Band gaps of crystals that contain arsenic

This table reports the band gaps of 8 crystals that contain arsenic, calculated with r2SCAN+rVV10 using VASP. The geometries used here come from an earlier relaxation with PBEsol. No calculation is involved in the mean atomic mass, which follows from the composition given by the formula.

| crystal | mean atomic mass (u) | band gap (eV) |
|---|---|---|
| AlIn2As3 (P3m1) | 80.23 | 0.728 |
| Ga2In2Sb3As (Cm) | 101.16 | 0.000 |
| Al3SbAsP (P3m1) | 51.43 | 0.736 |
| CuAsPI (Pmm2) | 74.09 | 0.000 |
| NaAsPI (P4mm) | 63.95 | 0.963 |
| BeSnAs2 (R3m) | 69.39 | 0.336 |
| In3SbAsP (P3m1) | 95.35 | 0.000 |
| Ga3SbAsP (P3m1) | 72.80 | 0.000 |

There is a general tendency for the mean atomic mass to be lower where the band gap is larger. One deviation concerns AlIn2As3 and Ga3SbAsP, where the band gap is larger for AlIn2As3 (0.728 eV, compared with 0.000 eV for Ga3SbAsP) but the mean atomic mass of AlIn2As3 (80.23 u) is higher than that of Ga3SbAsP (72.80 u). The crystals AlIn2As3 and Al3SbAsP have almost the same band gap, 0.728 eV and 0.736 eV, but clearly different values of mean atomic mass, 80.23 u and 51.43 u.